For 10 films that contain fluorine, the surface energy and minimum direct gap below were calculated with PBEsol in Quantum ESPRESSO.

```
crystal        crystal structure    film  surface energy (J/m²)  minimum direct gap (eV)
LaH2F(11-20)              P6/mmm   4.1 Å                   0.52                    3.073
SrGeF6(110)                Fm-3m   8.9 Å                   0.55                    4.551
KSbF6(001)                 Fm-3m   9.0 Å                   0.07                    5.430
SrCaF4(11-20)               R-3m   7.9 Å                   0.56                    5.702
Ba2HF3(11-20)                R3m   8.7 Å                   0.43                    3.369
CsNbF6(11-20)                R-3   4.0 Å                   0.08                    5.707
ZrSiN2F2(010)               Fdd2   4.9 Å                   1.01                    2.676
Cs2IF(100)                P4/mbm   8.7 Å                   0.12                    2.655
NaMgF3(001)                 Pnma  10.7 Å                   0.67                    5.883
Cs2SiF6(110)               Fm-3m  12.5 Å                   0.16                    6.569
```

- The minimum direct gap is largest for Cs2SiF6(110) (6.569 eV) and smallest for Cs2IF(100) (2.655 eV).
- Across these entries, minimum direct gap and surface energy vary without a clear connection.
- The surface energy of ZrSiN2F2(010) is 1.01 J/m², that of Cs2IF(100) 0.12 J/m², although their minimum direct gap is nearly the same (2.676 eV against 2.655 eV).